### Density of states near the Fermi level and lattice parameter c of crystals of space group R3 that contain oxygen

The following table gives calculated density of states near the Fermi level and lattice parameter c for 8 crystals of space group R3 that contain oxygen. The calculations used PBEsol and were carried out in the unnamed code.

| crystal | DOS within 0.2 eV of the Fermi level (states/eV per atom) | c (Å) |
|---|---|---|
| MgZnW2O6 | 0.50 | 15.3748 |
| TiFe2BiO6 | 0.57 | 14.1822 |
| AlFe2BiO6 | 0.49 | 13.9894 |
| TiCr3O6 | 0.38 | 13.8221 |
| Ti2MnFeO6 | 0.41 | 13.8170 |
| GaFe2BiO6 | 0.49 | 13.7908 |
| FeRuBi2O6 | 0.64 | 13.3012 |
| InNi2BiO6 | 0.49 | 13.1659 |

The density of states near the Fermi level spans a range from 0.38 states/eV per atom for TiCr3O6 up to 0.64 states/eV per atom for FeRuBi2O6. The lattice parameter c and the density of states near the Fermi level of these crystals do not follow each other in any clear way. Although the lattice parameter c of TiCr3O6 (13.8221 Å) almost matches that of GaFe2BiO6 (13.7908 Å), the density of states near the Fermi level does not: 0.38 states/eV per atom against 0.49 states/eV per atom.